The table contains 11 crystals that contain gallium together with their elastic constant C44, mean nearest-neighbour distance and elastic constant C12, which were calculated with r2SCAN in VASP 6.6.1. No calculation was needed for the mean atomic mass, as it was obtained from the formula of each crystal.

| crystal | structure | C44 (GPa) | mean atomic mass (u) | mean nearest-neighbour distance (Å) | C12 (GPa) |
|---|---|---|---|---|---|
| GaInBi2 | P-4m2 | 24 | 150.63 | 2.8101 | 20 |
| GaAgTe2 | P-4m2 | 23 | 108.20 | 2.6904 | 25 |
| GaHgSbS | R3m | 23 | 106.03 | 2.4758 | 32 |
| GaIn5As6 | P31m | 25 | 91.11 | 2.5647 | 43 |
| GaCdAsSe | R3m | 24 | 84.01 | 2.5023 | 37 |
| MgTiGaIr | F-43m | 117 | 83.53 | 2.6862 | 146 |
| Ga5BAs6 | P3m1 | 47 | 67.41 | 2.3545 | 47 |
| MnGaCo2 | Heusler | 155 | 60.63 | 2.4577 | 152 |
| Al2GaInP4 | P-4m2 | 61 | 45.30 | 2.3934 | 33 |
| Al2GaInN4 | P-4m2 | 137 | 36.82 | 1.9402 | 55 |
| MgGa2O4 | spinel | 120 | 32.54 | 1.9768 | 151 |

At the top end, the elastic constant C12 of MnGaCo2 was 152 GPa. At the bottom end was GaInBi2, with an elastic constant C12 of 20 GPa. I found that a higher elastic constant C44 usually went together with a higher elastic constant C12. The trend was broken by GaInBi2 and GaHgSbS: although the elastic constant C44 of GaInBi2 (24 GPa) was higher than that of GaHgSbS (23 GPa), its elastic constant C12 (20 GPa) was lower than that of GaHgSbS (32 GPa). For the 4 crystals that contain indium, the mean elastic constant C12 came to 38 GPa, compared with 84 GPa for all the others.